Work function and surface energy for a set of films that contain copper

In this example we computed the work function and surface energy of 7 films that contain copper. Every calculation used PBEsol and was run in GPAW.

```json
[
  {"crystal": "TiNbCu4(110)", "crystal structure": "Amm2", "film": "3.8 Å", "work function (eV)": 3.905, "surface energy (J/m²)": 2.08},
  {"crystal": "AlNiCu(11-20)", "crystal structure": "P3m1", "film": "4.0 Å", "work function (eV)": 4.452, "surface energy (J/m²)": 1.83},
  {"crystal": "MgCu2O3(010)", "crystal structure": "Pmmn", "film": "9.3 Å", "work function (eV)": 5.494, "surface energy (J/m²)": 1.46},
  {"crystal": "Cu5Au2(100)", "crystal structure": "C2/m", "film": "13.1 Å", "work function (eV)": 4.857, "surface energy (J/m²)": 1.45},
  {"crystal": "CuAu3(111)", "crystal structure": "Cu3Au type", "film": "6.9 Å", "work function (eV)": 5.276, "surface energy (J/m²)": 1.08},
  {"crystal": "CuO(10-10)", "crystal structure": "wurtzite", "film": "10.6 Å", "work function (eV)": 5.784, "surface energy (J/m²)": 0.58},
  {"crystal": "CuBi(10-10)", "crystal structure": "NiAs type", "film": "3.8 Å", "work function (eV)": 3.632, "surface energy (J/m²)": 0.45}
]
```

The highest surface energy in the table belonged to TiNbCu4(110), with 2.08 J/m², and the lowest to CuBi(10-10), with 0.45 J/m². We looked for a trend between the surface energy and the work function and did not find one in this table.